Using r2SCAN in the unnamed code, we obtain the volume per atom, formation energy, isotopically pure lattice thermal conductivity at 300 K and density of 13 crystals of space group P3m1. The table below lists the results.

| crystal | volume per atom (Å³) | formation energy (eV/atom) | lattice thermal conductivity at 300 K, single isotopes (W/(m K)) | density (g/cm³) |
|---|---|---|---|---|
| HgCdTe2 | 35.4 | -0.375 | 1.4 | 6.7 |
| BeCd2Se3 | 24.8 | -0.711 | 2.1 | 5.3 |
| MgCd2Te3 | 34.8 | -0.730 | 5.7 | 5.0 |
| Ga2In4Sb3As3 | 29.8 | -0.268 | 10.0 | 5.5 |
| MgZn3Te4 | 29.8 | -0.672 | 11.4 | 5.1 |
| Ga5InSb6 | 29.9 | -0.205 | 14.9 | 5.5 |
| In6SbP5 | 27.2 | -0.313 | 17.1 | 4.9 |
| AlIn2As3 | 26.5 | -0.447 | 19.8 | 5.0 |
| Ga6Sb2AsP3 | 23.4 | -0.343 | 20.8 | 4.9 |
| AlIn5As3P3 | 26.1 | -0.412 | 23.6 | 4.9 |
| AlGaSbP | 24.5 | -0.377 | 33.1 | 4.2 |
| AlIn2P3 | 23.9 | -0.473 | 33.6 | 4.0 |
| Al2GaInN4 | 11.9 | -0.917 | 91.4 | 5.1 |

The isotopically pure lattice thermal conductivity at 300 K ranges from 1.4 W/(m K) for HgCdTe2 to 91.4 W/(m K) for Al2GaInN4. The isotopically pure lattice thermal conductivity at 300 K and the volume per atom largely run against each other: a higher isotopically pure lattice thermal conductivity at 300 K usually comes with a smaller volume per atom. An exception is Ga5InSb6: its isotopically pure lattice thermal conductivity at 300 K of 14.9 W/(m K) is higher than that of BeCd2Se3 (2.1 W/(m K)), while its volume per atom of 29.9 Å³ is larger than that of BeCd2Se3 (24.8 Å³). The mean isotopically pure lattice thermal conductivity at 300 K is 40.3 W/(m K) among the 5 crystals that contain aluminium and 10.4 W/(m K) among the others.